In this experiment 9 iron-doped crystals that contain oxygen were calculated with HSE06 in VASP, and their gap between filled and empty levels and maximum atomic spin moment are set out below. Before these calculations, all structures were relaxed with PBEsol.

```
crystal  crystal structure                                                                defect  gap between filled and empty levels (eV)  max. spin moment of an atom (μB)
MgZn3O4               P3m1                                            Fe-doped, cell of 32 atoms                                      0.00                             3.590
Mn3O4             I4_1/amd                                            Fe-doped, cell of 28 atoms                                      0.78                             4.425
NiWO4                 P2/c                                            Fe-doped, cell of 24 atoms                                      1.18                             3.635
MgO               wurtzite                                            Fe-doped, cell of 36 atoms                                      1.52                             3.601
Ta2NiO6           P4_2/mnm                                            Fe-doped, cell of 36 atoms                                      1.89                             3.676
SiGeO4              C222_1                                            Fe-doped, cell of 24 atoms                                      2.47                             3.369
BaTiO3                 R3m                                            Fe-doped, cell of 35 atoms                                      2.71                             2.019
NiO                   R-3m                                            Fe-doped, cell of 28 atoms                                      2.75                             3.580
MnO                   R-3m  Fe-doped, −3.6% biaxial strain in the (0001) plane, cell of 28 atoms                                      2.80                             4.497
```

The largest maximum atomic spin moment belongs to Fe-doped MnO (4.497 μB) and the smallest to Fe-doped BaTiO3 (2.019 μB). Whether the maximum atomic spin moment is high or low tells little about the gap between filled and empty levels of these crystals.